This table lists the maximum atomic spin moment and formation energy of 11 crystals of space group Fddd. All values were calculated with PBE in VASP 6.6.1.

```
crystal    max. spin moment of an atom (μB)  formation energy (eV/atom)
MnPbBi                                 3.43                        0.20
MnSnSb                                 2.86                        0.04
KFe6Au4                                2.84                        0.29
MnSnAs                                 2.65                        0.04
BaSrCoPb3                              1.42                       -0.17
MgNi2O4                                0.74                       -1.33
LaFe2B2                                0.03                       -0.32
SrFe2As4                               0.00                       -0.34
KNi2P4                                 0.00                       -0.40
YFe2C2                                 0.00                       -0.28
BaFe2P4                                0.00                       -0.62
```

Compare the formation energy with the maximum atomic spin moment. On the whole, a higher formation energy comes with a larger maximum atomic spin moment. The tendency does not always hold. For YFe2C2 the formation energy is -0.28 eV/atom, for MgNi2O4 it is -1.33 eV/atom. The maximum atomic spin moment of YFe2C2 is 0.00 μB, which is smaller than the 0.74 μB of MgNi2O4. The highest formation energy belongs to KFe6Au4 (0.29 eV/atom). The lowest formation energy belongs to MgNi2O4 (-1.33 eV/atom).